# A survey of density of states near the Fermi level, mean nearest-neighbour distance, formation energy and Fermi velocity in crystals that contain gallium

For 14 crystals that contain gallium, we collect here the density of states near the Fermi level, mean nearest-neighbour distance, formation energy and Fermi velocity as calculated with r2SCAN using the unnamed plane-wave code.

| crystal | structure | DOS within 0.2 eV of the Fermi level (states/eV per atom) | mean nearest-neighbour distance (Å) | formation energy (eV/atom) | mean Fermi velocity (×10⁵ m/s) |
|---|---|---|---|---|---|
| GaGe | I-4m2 | 0.416 | 2.6534 | 0.24 | 11.9 |
| GaCu | P3m1 | 0.286 | 2.5367 | 0.09 | 9.3 |
| GaAs | NiAs type | 0.381 | 2.6740 | 0.00 | 8.2 |
| GaFe2Co | F-43m | 0.744 | 2.4796 | −0.13 | 3.6 |
| GaAuPdSb | P3m1 | 0.326 | 2.6749 | −0.29 | 8.8 |
| TiGa3 | Cu3Au type | 0.516 | 2.7935 | −0.33 | 6.2 |
| GaInTeSe | P4/mmm | 0.315 | 2.8621 | −0.34 | 9.5 |
| AlGaCo2 | P4/mmm | 0.490 | 2.4535 | −0.36 | 2.4 |
| ThGa | CsCl type | 1.260 | 3.2022 | −0.38 | 4.4 |
| GaPt3 | Cu3Au type | 0.636 | 2.7632 | −0.46 | 3.6 |
| ScGa2Ru | Heusler | 0.401 | 2.7073 | −0.57 | 5.7 |
| SrGa2 | P6/mmm | 0.394 | 2.8123 | −0.60 | 5.7 |
| Ga2Pt | antifluorite | 0.355 | 2.5684 | −0.63 | 11.3 |
| LaGa | Cmcm | 0.708 | 2.9304 | −0.69 | 2.3 |

Broadly, crystals with a higher Fermi velocity tend to have a lower density of states near the Fermi level. GaGe does not fit this tendency: its Fermi velocity is higher than that of GaAuPdSb (11.9 ×10⁵ m/s against 8.8 ×10⁵ m/s), yet its density of states near the Fermi level is higher (0.416 states/eV per atom against 0.326 states/eV per atom).